### Table of minimum optical phonon frequency, maximum zone-centre phonon frequency without LO shift and formation energy for crystals of space group Cmmm

For 9 crystals of space group Cmmm, we calculated the minimum optical phonon frequency, maximum zone-centre phonon frequency without LO shift and formation energy with PBE, using CP2K, and gathered the results in the table.

\begin{tabular}{lrrr}
\hline
crystal & min. optical phonon at Γ (cm⁻¹) & max. phonon at Γ, no LO shift (cm⁻¹) & formation energy (eV/atom) \\
\hline
Nb2O5 & -273.9 & 779 & -2.60 \\
Ge4SeS3 & -125.9 & 220 & -0.24 \\
Al4CuRh & -108.5 & 367 & -0.33 \\
Nb2S5 & -107.0 & 382 & -0.65 \\
SnPb7Se4S4 & -96.5 & 205 & -0.53 \\
Nb2Se5 & -48.4 & 233 & -0.39 \\
Ta2O5 & -39.0 & 830 & -2.92 \\
HfSn3O8 & 98.2 & 717 & -1.94 \\
TiAl2 & 212.6 & 347 & -0.44 \\
\hline
\end{tabular}

No crystal in the table exceeds the maximum zone-centre phonon frequency without LO shift of Ta2O5, at 830 cm⁻¹, and none falls below that of SnPb7Se4S4, at 205 cm⁻¹. A higher maximum zone-centre phonon frequency without LO shift mostly comes with a lower formation energy. Al4CuRh and SnPb7Se4S4 go against this trend. Al4CuRh has the higher maximum zone-centre phonon frequency without LO shift (367 cm⁻¹ against 205 cm⁻¹), yet its formation energy is higher, at -0.33 eV/atom against -0.53 eV/atom. Among the 3 crystals that contain oxygen, the mean maximum zone-centre phonon frequency without LO shift is 775 cm⁻¹. The remaining crystals average 292 cm⁻¹. Some entries in this phonon table carry a minus sign. These are imaginary frequencies, written as negative values, and they tell us that the structure is not stable in this form.